# Bulk modulus and density for a set of crystals of space group P6_3/mmc that contain aluminium

This table summarizes bulk modulus and density of 8 crystals of space group P6_3/mmc that contain aluminium, as computed at the r2SCAN level with the unnamed code.

| crystal | bulk modulus (GPa) | density (g/cm³) |
|---|---|---|
| Zr2AlC | 130.9 | 5.3 |
| LuAl3 | 79.8 | 5.8 |
| Al2GeC | 129.9 | 4.4 |
| AlCuO2 | 188.4 | 5.1 |
| ThAl3 | 89.3 | 6.1 |
| Nb3AlC2 | 211.4 | 6.8 |
| Ti3AlC2 | 168.5 | 4.3 |
| Ti2AlB | 116.9 | 3.7 |

Among all entries, Nb3AlC2 has the highest bulk modulus at 211.4 GPa, while LuAl3 has the lowest at 79.8 GPa. No clear relation between bulk modulus and density is apparent in this table. Among the 4 crystals that contain carbon, the mean bulk modulus is 160.2 GPa. For all others it is 118.6 GPa.